The following table contains calculated values of band gaps for 10 crystals that contain tellurium. The calculations were carried out in VASP 6.6.1 with HSE06. For the relaxation of the crystal structures, which was done before these calculations, PBEsol had been used. The mean atomic mass in the table is not a result of the calculations. It follows directly from the formula.

| crystal | structure | mean atomic mass (u) | band gap (eV) |
|---|---|---|---|
| HgTe | NiAs type | 164.1 | 0.000 |
| Au2Ge2Te5 | P-3m1 | 130.8 | 0.000 |
| Tl2Te5 | I4/m | 149.5 | 0.446 |
| Ge2TeSe | P3m1 | 88.0 | 0.596 |
| Ga2Te5 | I4/m | 111.1 | 1.352 |
| Cd4Te2SeS | Amm2 | 102.0 | 1.381 |
| CuTe2I | P2_1/c | 111.4 | 1.552 |
| K5AgTe3 | P-62m | 76.2 | 1.946 |
| Mg2TeS | R3m | 52.1 | 2.309 |
| MgTe | zinc blende | 76.0 | 3.235 |

As a rule, crystals with a higher mean atomic mass are seen to have a smaller band gap, although there are exceptions. Not all crystals follow the trend, as CuTe2I and Ge2TeSe show. The mean atomic mass is higher for CuTe2I (111.4 u versus 88.0 u), but the band gap of CuTe2I, 1.552 eV, is larger than that of Ge2TeSe, 0.596 eV.